# Crystals that contain molybdenum: elastic constant C12, Grüneisen parameter and Young's modulus

Here you will find 14 crystals that contain molybdenum, each with its elastic constant C12, Grüneisen parameter and Young's modulus as calculated in Quantum ESPRESSO at the PBEsol level.

```
crystal              C12 (GPa)  Grüneisen parameter at 300 K  Young's modulus (GPa)
MoC (WC type)              225                         1.464                  632.1
WMo (P4/nmm)               197                         1.667                  367.0
Mo3Ge (Pm-3n)              152                         1.853                  334.7
TaW2Mo (P4/mmm)            224                         1.599                  334.6
GaMo3 (Pm-3n)              143                         1.768                  328.1
AlRu2Mo (Heusler)          217                         2.235                  254.7
TaMo (CsCl type)           167                         1.697                  239.4
VMo (CsCl type)            160                         1.618                  209.8
MoSb (WC type)              94                         1.220                  205.4
HfMo2 (cubic Laves)        171                         1.416                  188.8
ZrMo2 (cubic Laves)        169                         1.356                  163.8
SrMoO4 (I4_1/a)             62                         1.216                   87.6
MoPbO4 (I4_1/a)             70                         1.589                   71.2
BaMoO4 (I4_1/a)             58                         1.206                   66.5
```

MoC has the highest Young's modulus in the table, at 632.1 GPa, and BaMoO4 the lowest, at 66.5 GPa. Crystals with a higher Young's modulus mostly have a higher elastic constant C12 as well. GaMo3 does not fit this tendency. Its Young's modulus is higher than that of HfMo2 (328.1 GPa against 188.8 GPa), yet its elastic constant C12 is lower (143 GPa against 171 GPa). The 3 crystals that contain oxygen have a mean Young's modulus of 75.1 GPa, the others one of 296.2 GPa.